Below are densities of 8 crystals of two elements. None of the values is measured. They were computed in VASP 6.6.1 with PBE. Mean atomic mass is derived from the formula. It is not an output of the calculations.

```
crystal   structure  density (g/cm³)  mean atomic mass (u)
HfOs3    Cu3Au type            19.83                187.29
HfN            Amm2            13.31                 96.25
NbAs           I4mm             7.59                 83.91
MoGe5        P4/mmm             6.97                 76.52
K3W           Fm-3m             3.12                 75.28
SiGe5         F-43m             5.46                 65.21
Sn3S5        P4/mmm             5.14                 64.55
Ti2Si3         P4mm             3.31                 36.00
```

The density spans from 3.12 g/cm³ for K3W to 19.83 g/cm³ for HfOs3. The density and the mean atomic mass tend to rise together. Crystals with a higher density mostly have a higher mean atomic mass. Sn3S5 goes against this trend. Its density is higher than that of K3W, 5.14 g/cm³ against 3.12 g/cm³. Yet its mean atomic mass is lower, 64.55 u against 75.28 u. The atoms of K3W are heavier on average. Still, K3W is the less dense of the two. Its atoms take up more room: 40.04 Å³ per atom against 20.85 Å³ for Sn3S5. Density is mean atomic mass over volume per atom. The larger volume therefore explains the result. Volumes from PBE tend to be slightly too large. The densities are then slightly too low.